**Survey of band gaps across crystals of three elements**

The table below gives the band gaps of 12 crystals of three elements, calculated with HSE03 in the unnamed plane-wave code. The geometries used here are not relaxed with the same method as the properties. They come from an earlier relaxation with LDA. The mean atomic mass listed here requires no calculation beyond averaging the atomic masses in the formula.

```
crystal	structure	mean atomic mass (u)	band gap (eV)
MgV2O6	C2/m	25	3.71
CaCo2O4	spinel	32	3.91
AlGa2N3	P6_3mc	35	3.81
ZrGe3O8	Cmmm	36	3.79
ScGa2N3	P3m1	38	3.37
MgSnN2	R3m	43	0.66
ZrHf3O8	Cmmm	63	5.30
Cr2CuSe4	spinel	69	0.00
Fe2CuSe4	spinel	70	0.00
Co2CuSe4	spinel	71	0.00
Hg3TeS2	I4/mmm	132	0.00
Pb3TeS2	I4/mmm	136	0.28
```

Taken as a whole, the table suggests that a smaller band gap usually accompanies a higher mean atomic mass. One departure from the trend involves ZrHf3O8 and MgV2O6. The mean atomic mass is 63 u for ZrHf3O8 and 25 u for MgV2O6, whereas the band gap is 5.30 eV and 3.71 eV respectively, so the band gap of ZrHf3O8 is larger despite its higher mean atomic mass. Splitting the table, the 4 entries that contain oxygen average 4.18 eV in band gap, compared with 1.02 eV for the others.